## Calculated density of states near the Fermi level, change in volume per atom, distance to the site's neighbours and substitution energy of point defects in crystals that contain cobalt

The table below lists the density of states near the Fermi level, change in volume per atom, distance to the site's neighbours and substitution energy of 15 point defects in crystals that contain cobalt, calculated with PBEsol in VASP.

| crystal | crystal structure | defect | DOS within 0.4 eV of the Fermi level (states/eV per atom) | change in volume (%) | mean distance to neighbours (Å) | substitution energy (eV) |
|---|---|---|---|---|---|---|
| Co3Sn2S2 | R-3m | Ge-doped, cell of 28 atoms | 0.55 | −1.27 | 2.53 | 0.426 |
| HfCo | CsCl type | W-doped, cell of 32 atoms | 0.98 | −0.74 | 2.67 | 1.618 |
| TaCo6Mo | P4/mmm | W-doped, cell of 32 atoms | 0.91 | −0.40 | 2.51 | 0.727 |
| CoNi3Si4 | Pm | Fe-doped, +2% biaxial strain in the (100) plane, cell of 32 atoms | 0.32 | −0.02 | 2.46 | 0.308 |
| Co2Mo | I4_1/amd | W-doped, −1.2% biaxial strain in the (001) plane, cell of 24 atoms | 1.57 | 0.00 | 2.73 | −0.071 |
| Ti3CoCuRu | P4mm | W-doped, cell of 24 atoms | 0.96 | 0.09 | 2.79 | 1.621 |
| Al4CoNi3 | P4/mmm | Mn-doped, cell of 32 atoms | 0.50 | 0.39 | 2.44 | 0.823 |
| CoNi3Si8 | Pmmm | Ga-doped, cell of 24 atoms | 0.18 | 0.46 | 2.38 | −0.010 |
| Al6CoNiCu2 | P3m1 | Au-doped, cell of 30 atoms | 0.24 | 1.52 | 2.65 | −0.279 |
| CoCuBC | Amm2 | Al-doped, cell of 32 atoms | 0.48 | 1.62 | 2.24 | 0.052 |
| AlCoCu | half-Heusler | Cd-doped, cell of 24 atoms | 1.15 | 1.73 | 2.45 | 1.389 |
| VCo4Ni3Si4 | Pm | Al-doped, cell of 24 atoms | 0.76 | 1.79 | 2.59 | 0.646 |
| HfCo2 | cubic Laves | Pt-doped, cell of 24 atoms | 1.28 | 2.33 | 2.49 | −0.805 |
| CoNiSi2 | Pmmm | Ir-doped, −3.6% biaxial strain in the (100) plane, cell of 32 atoms | 0.51 | 2.50 | 2.60 | 0.520 |
| MnCoB4 | Pmm2 | Ga-doped, cell of 24 atoms | 0.38 | 3.02 | 2.19 | 3.275 |

Here the density of states near the Fermi level varies without clear regard to the substitution energy. Of all entries, Ga-doped MnCoB4 shows the highest substitution energy and Pt-doped HfCo2 the lowest, with values of 3.275 eV and −0.805 eV.